The table below lists the basal-plane Drude plasma energy, c-axis product of resistivity and mean free path, density of states near the Fermi level and mean nearest-neighbour distance of 9 crystals that contain silver, as calculated with r2SCAN in the unnamed plane-wave code.

```json
[
  {"crystal": "Ag2H", "structure": "CdI2 type", "basal-plane Drude plasma energy (eV)": 5.9, "c-axis product of resistivity and mean free path (×10⁻¹⁶ Ω m²)": 12.69, "DOS within 0.2 eV of the Fermi level (states/eV per atom)": 0.12, "mean nearest-neighbour distance (Å)": 2.158},
  {"crystal": "NiCu2Ag", "structure": "P4mm", "basal-plane Drude plasma energy (eV)": 5.9, "c-axis product of resistivity and mean free path (×10⁻¹⁶ Ω m²)": 9.79, "DOS within 0.2 eV of the Fermi level (states/eV per atom)": 0.49, "mean nearest-neighbour distance (Å)": 2.499},
  {"crystal": "AgAuPdSn2", "structure": "P3m1", "basal-plane Drude plasma energy (eV)": 6.3, "c-axis product of resistivity and mean free path (×10⁻¹⁶ Ω m²)": 21.77, "DOS within 0.2 eV of the Fermi level (states/eV per atom)": 0.30, "mean nearest-neighbour distance (Å)": 2.748},
  {"crystal": "Cu2AgPt", "structure": "P4mm", "basal-plane Drude plasma energy (eV)": 7.0, "c-axis product of resistivity and mean free path (×10⁻¹⁶ Ω m²)": 11.38, "DOS within 0.2 eV of the Fermi level (states/eV per atom)": 0.32, "mean nearest-neighbour distance (Å)": 2.552},
  {"crystal": "In3Ag2", "structure": "P-3m1", "basal-plane Drude plasma energy (eV)": 7.4, "c-axis product of resistivity and mean free path (×10⁻¹⁶ Ω m²)": 10.04, "DOS within 0.2 eV of the Fermi level (states/eV per atom)": 0.37, "mean nearest-neighbour distance (Å)": 2.881},
  {"crystal": "In2Cu3Ag", "structure": "P3m1", "basal-plane Drude plasma energy (eV)": 8.1, "c-axis product of resistivity and mean free path (×10⁻¹⁶ Ω m²)": 9.64, "DOS within 0.2 eV of the Fermi level (states/eV per atom)": 0.31, "mean nearest-neighbour distance (Å)": 2.647},
  {"crystal": "AgAu3", "structure": "I4/mmm", "basal-plane Drude plasma energy (eV)": 8.2, "c-axis product of resistivity and mean free path (×10⁻¹⁶ Ω m²)": 9.26, "DOS within 0.2 eV of the Fermi level (states/eV per atom)": 0.26, "mean nearest-neighbour distance (Å)": 2.907},
  {"crystal": "AlCu2Ag", "structure": "P4mm", "basal-plane Drude plasma energy (eV)": 8.3, "c-axis product of resistivity and mean free path (×10⁻¹⁶ Ω m²)": 8.93, "DOS within 0.2 eV of the Fermi level (states/eV per atom)": 0.25, "mean nearest-neighbour distance (Å)": 2.546},
  {"crystal": "GaInAg2", "structure": "P4/mmm", "basal-plane Drude plasma energy (eV)": 9.4, "c-axis product of resistivity and mean free path (×10⁻¹⁶ Ω m²)": 9.13, "DOS within 0.2 eV of the Fermi level (states/eV per atom)": 0.31, "mean nearest-neighbour distance (Å)": 2.958}
]
```

Of the crystals listed, GaInAg2 has the largest mean nearest-neighbour distance, at 2.958 Å, and Ag2H the smallest, at 2.158 Å. Crystals with a larger mean nearest-neighbour distance mostly have a higher basal-plane Drude plasma energy as well. This does not hold for AgAuPdSn2 and AlCu2Ag. The mean nearest-neighbour distance of AgAuPdSn2 is larger (2.748 Å against 2.546 Å), but its basal-plane Drude plasma energy is lower (6.3 eV against 8.3 eV).